Table of density of states near the Fermi level, mean nearest-neighbour distance and net spin moment per atom across films with (11-20) faces

For 7 films with (11-20) faces we calculated the density of states near the Fermi level, mean nearest-neighbour distance and net spin moment per atom with LDA, using SIESTA. The results are collected in the table below.

```
crystal          crystal structure                    film  DOS within 0.2 eV of the Fermi level (states/eV per atom)  mean nearest-neighbour distance (Å)  net moment per atom (μB)
CoNi(11-20)                WC type                   3.7 Å                                                      1.701                                 2.29                     1.239
CoCu(11-20)                WC type                   4.9 Å                                                      1.175                                 2.32                     0.785
NiPd(11-20)                   R-3m                   4.0 Å                                                      1.885                                 2.44                     0.573
Ni3Cu2Ru(11-20)                  –  7 Å, Ru at the surface                                                      1.446                                 2.41                     0.505
Ni3Cu2Pt(11-20)                  –  7 Å, Pt at the surface                                                      1.344                                 2.41                     0.309
NiCu(11-20)                      –  7 Å, Cu at the surface                                                      1.074                                 2.36                     0.187
Ni3Cu2Ag(11-20)                  –  7 Å, Ag at the surface                                                      1.098                                 2.39                     0.177
```

The table shows a positive tendency between net spin moment per atom and density of states near the Fermi level. A larger net spin moment per atom mostly comes with a higher density of states near the Fermi level. CoCu(11-20) and Ni3Cu2Ru(11-20) go against this tendency. The net spin moment per atom of CoCu(11-20) (0.785 μB) is larger than that of Ni3Cu2Ru(11-20) (0.505 μB), yet its density of states near the Fermi level (1.175 states/eV per atom) is lower than the density of states near the Fermi level of Ni3Cu2Ru(11-20) (1.446 states/eV per atom). The density of states near the Fermi level spans a range from 1.074 states/eV per atom for NiCu(11-20) up to 1.885 states/eV per atom for NiPd(11-20).